Shear modulus and minimum optical phonon frequency for a set of crystals of space group P4mm that contain molybdenum

The following 11 crystals of space group P4mm that contain molybdenum are listed with their shear modulus and minimum optical phonon frequency, as calculated with MACE-MPA-0 in the program MACE.

| crystal | shear modulus (GPa) | min. optical phonon at Γ (cm⁻¹) |
|---|---|---|
| CuPtRuMo9 | 33 | 47.1 |
| NiCuPtMo9 | 59 | 67.1 |
| Nb3Mo3C4 | 131 | 81.1 |
| Ti3CoRuMo | 62 | 82.9 |
| Hf3MoC2N2 | 148 | 88.9 |
| TiMoCN | 138 | 92.3 |
| MnAl2Mo3 | 73 | 94.5 |
| TiTaCo9Mo | 113 | 96.5 |
| CoCu2Mo | 50 | 101.6 |
| TaCo3Ru3Mo | 117 | 104.5 |
| AlNiRuMo | 89 | 110.0 |

Knowing the minimum optical phonon frequency of a crystal in this table says little about its shear modulus. The 3 crystals that contain copper have a mean minimum optical phonon frequency of 71.9 cm⁻¹, compared with 93.8 cm⁻¹ for the others.